Here we compare 14 crystals of space group I4_1md that contain oxygen by their lattice parameter a and band gap. The values are not measured but calculated, with r2SCAN in VASP 6.6.1.

| crystal | a (Å) | band gap (eV) |
|---|---|---|
| SiCO4 | 5.486 | 5.9 |
| NbRhO4 | 6.703 | 1.2 |
| HfWO4 | 6.833 | 0.0 |
| HfPbO4 | 6.906 | 1.2 |
| RuWO4 | 6.773 | 0.2 |
| ZrSnO4 | 6.814 | 3.0 |
| HfTiO4 | 6.667 | 2.7 |
| IrWO4 | 6.519 | 0.0 |
| Ba2O3 | 5.390 | 3.4 |
| IrRuO4 | 6.355 | 0.0 |
| NaBiSO | 5.372 | 0.6 |
| TaAlO4 | 6.470 | 3.2 |
| WSiO4 | 6.120 | 0.8 |
| HfVO4 | 6.623 | 0.0 |

The largest lattice parameter a in the table belongs to HfPbO4, at 6.906 Å, and the smallest to NaBiSO, at 5.372 Å. Knowing the lattice parameter a of a crystal in this table tells us little about its band gap. The lattice parameter a of HfTiO4 (6.667 Å) is close to that of HfVO4 (6.623 Å). Their band gap, however, differs clearly: 2.7 eV against 0.0 eV.